### Lattice parameter a and elastic constant C44 across a set of crystals with the wurtzite structure

For 8 crystals with the wurtzite structure, the table gives lattice parameter a and elastic constant C44 as calculated with MACE-MPA-0 in MACE 0.3.16.

| crystal | a (Å) | C44 (GPa) |
|---|---|---|
| BeSe | 3.698 | 39.12 |
| BN | 2.541 | 257.97 |
| MgSe | 4.262 | 16.90 |
| InSb | 4.679 | 16.79 |
| GaP | 3.895 | 35.96 |
| AcN | 4.263 | 25.02 |
| CdTe | 4.701 | 9.92 |
| GeC | 3.263 | 86.44 |

The elastic constant C44 is highest for BN (257.97 GPa) and lowest for CdTe (9.92 GPa). The lattice parameter a and the elastic constant C44 tend to move in opposite directions: a crystal whose lattice parameter a is larger usually has a lower elastic constant C44. Against the trend, the elastic constant C44 of AcN (25.02 GPa) is higher than that of MgSe (16.90 GPa), even though the lattice parameter a of AcN is larger, 4.263 Å against 4.262 Å.